Calculated electron affinity and minimum direct gap for films with (11-20) faces

Calculations with vdW-DF-cx in SIESTA gave electron affinity and minimum direct gap for 18 films with (11-20) faces, as tabulated below. Crystal structures were relaxed beforehand with PBE.

| crystal | crystal structure | film | electron affinity (eV) | minimum direct gap (eV) |
|---|---|---|---|---|
| CsRbICl(11-20) | R3m | 5.1 Å | 0.9 | 4.26 |
| Al3Ga2N5(11-20) | – | 8 Å, Ga at the surface | 3.6 | 2.36 |
| Sc2Al3N5(11-20) | – | 8 Å, Sc at the surface | 1.2 | 2.33 |
| MgZn2Te3(11-20) | P3m1 | 6.7 Å | 3.2 | 2.18 |
| Ga3AsP2(11-20) | P3m1 | 3.9 Å | 3.5 | 2.04 |
| AlN(11-20) | wurtzite | 4.7 Å | 3.4 | 2.04 |
| Zn2CdHgS4(11-20) | P3m1 | 8.0 Å | 4.0 | 1.89 |
| BaSrO2(11-20) | R-3m | 9.6 Å | 0.4 | 1.73 |
| CdHgSeS(11-20) | P3m1 | 6.5 Å | 4.2 | 1.66 |
| AlBN2(11-20) | P3m1 | 4.3 Å | 3.4 | 1.53 |
| ZnBe3Te2S2(11-20) | R3m | 5.8 Å | 4.2 | 1.44 |
| ZnSiN2(11-20) | R3m | 4.6 Å | 4.5 | 1.43 |
| GaInSb2(11-20) | P3m1 | 4.5 Å | 3.6 | 1.40 |
| Al3In2N5(11-20) | – | 8 Å, In at the surface | 4.0 | 1.10 |
| GaInN2(11-20) | R3m | 6.8 Å | 4.5 | 1.05 |
| Ga2InAs3(11-20) | P3m1 | 6.3 Å | 4.5 | 0.80 |
| Al4SiC2(11-20) | R-3m | 7.1 Å | 3.8 | 0.56 |
| InCuO2(11-20) | R-3m | 6.7 Å | 4.5 | 0.33 |

Mean electron affinity is 4.2 eV for the 5 crystals that contain indium and 3.1 eV for the rest. In most pairs of crystals, the one with the larger electron affinity has the smaller minimum direct gap. Compare Al3Ga2N5(11-20) and BaSrO2(11-20): Al3Ga2N5(11-20) has the larger electron affinity (3.6 eV, 0.4 eV), yet its minimum direct gap of 2.36 eV is larger than that of BaSrO2(11-20), 1.73 eV. The same deviation appears for ZnSiN2(11-20) and Al4SiC2(11-20). With 4.5 eV against 3.8 eV, the electron affinity of ZnSiN2(11-20) is larger. Its minimum direct gap, 1.43 eV, is nevertheless larger than that of Al4SiC2(11-20), 0.56 eV.